### Crystals of space group P2_1/m that contain chlorine compared by density, band gap and lattice parameter b

The table below lists the density, band gap and lattice parameter b of 9 crystals of space group P2_1/m that contain chlorine, all calculated with PBE+D3(BJ) in VASP.

| crystal | density (g/cm³) | band gap (eV) | b (Å) |
|---|---|---|---|
| CaMgCd2Cl8 | 3.2 | 3.81 | 3.8459 |
| Bi2BrClO2 | 7.9 | 2.34 | 3.9211 |
| HfTiN2Cl2 | 5.0 | 1.10 | 3.3739 |
| HgSCl | 5.9 | 0.00 | 4.7775 |
| ZnSeCl | 4.6 | 0.00 | 5.0978 |
| CdSCl | 4.5 | 0.00 | 4.7232 |
| CdBiClO2 | 6.8 | 2.96 | 4.1984 |
| ZnSCl | 3.9 | 0.00 | 4.6208 |
| BiSbSe2Cl2 | 5.7 | 1.39 | 3.9789 |

If you sort the crystals by lattice parameter b, the band gap generally falls as you go, if not at every single step. Not every crystal fits, though. CdBiClO2 has a larger lattice parameter b than HfTiN2Cl2 (4.1984 Å against 3.3739 Å), yet a larger band gap (2.96 eV against 1.10 eV). If we split the table, the 3 crystals that contain sulfur come to a mean band gap of 0.00 eV, against 1.93 eV for all others.

With PBE+D3(BJ), calculated band gaps tend to come out smaller than the measured values.